**Crystals that contain germanium: extinction coefficient at 589 nm and mean nearest-neighbour distance**

For 10 crystals that contain germanium, the extinction coefficient at 589 nm and mean nearest-neighbour distance were computed with r2SCAN, using VASP. The results are given in the table.

```
crystal                    extinction coefficient at 589 nm  mean nearest-neighbour distance (Å)
Cu2HgGeTe3S (Cm)                                      1.231                                2.450
Cu2GeS3 (Imm2)                                        0.880                                2.246
ZnCu2GeSe4 (I-42m)                                    0.720                                2.406
ZrGeO3 (cubic perovskite)                             0.069                                2.224
BeGeP2 (I-42d)                                        0.006                                2.212
ZnGeO3 (R3c)                                          0.000                                1.897
Sc2Ge2O7 (C2/m)                                       0.000                                1.809
SiGe6O8 (F-43m)                                       0.000                                1.823
GeO2 (Pbca)                                           0.000                                1.874
ZnGeO3 (R-3)                                          0.000                                1.899
```

The extinction coefficient at 589 nm and the mean nearest-neighbour distance tend to go together in this table: a higher extinction coefficient at 589 nm usually comes with a larger mean nearest-neighbour distance. Compare Cu2GeS3 with ZnCu2GeSe4. Although Cu2GeS3 has the higher extinction coefficient at 589 nm (0.880 versus 0.720), its mean nearest-neighbour distance of 2.246 Å is smaller than the 2.406 Å of ZnCu2GeSe4.